**The linear thermal expansion coefficient at 300 K and estimated Vickers hardness of crystals of three elements, as calculated**

The table lists linear thermal expansion coefficient at 300 K and estimated Vickers hardness for 14 crystals of three elements. I calculated every value with PET-OMAD-S, running UPET 0.3.1.

| crystal | linear thermal expansion at 300 K (×10⁻⁶/K) | estimated Vickers hardness (GPa) |
|---|---|---|
| GaInN2 (P3m1) | 4.26 | 10.1 |
| Al3As2P (P3m1) | 3.57 | 5.7 |
| AlB2P3 (Imm2) | 4.79 | 12.9 |
| Al2BSb3 (P3m1) | 4.11 | 4.5 |
| AlIn3Sb4 (I-42m) | 6.04 | 3.3 |
| AlIn4As5 (I-4m2) | 4.29 | 3.9 |
| Al2AsP (P-4m2) | 3.62 | 5.8 |
| Ga2InN3 (P3m1) | 4.32 | 11.3 |
| GaAl3As4 (P-4m2) | 4.50 | 5.5 |
| Al4SbAs3 (P-43m) | 3.49 | 5.2 |
| Ga4SbAs3 (I-42m) | 5.95 | 5.6 |
| Al3InP4 (P-4m2) | 3.22 | 5.7 |
| Al3Sb2P (I-4m2) | 4.15 | 4.7 |
| B4AsN3 (P-43m) | 4.36 | 31.1 |

Looking at linear thermal expansion coefficient at 300 K, AlIn3Sb4 comes out highest at 6.04 ×10⁻⁶/K and Al3InP4 lowest at 3.22 ×10⁻⁶/K. The estimated Vickers hardness and the linear thermal expansion coefficient at 300 K don't seem to be related in any clear way here.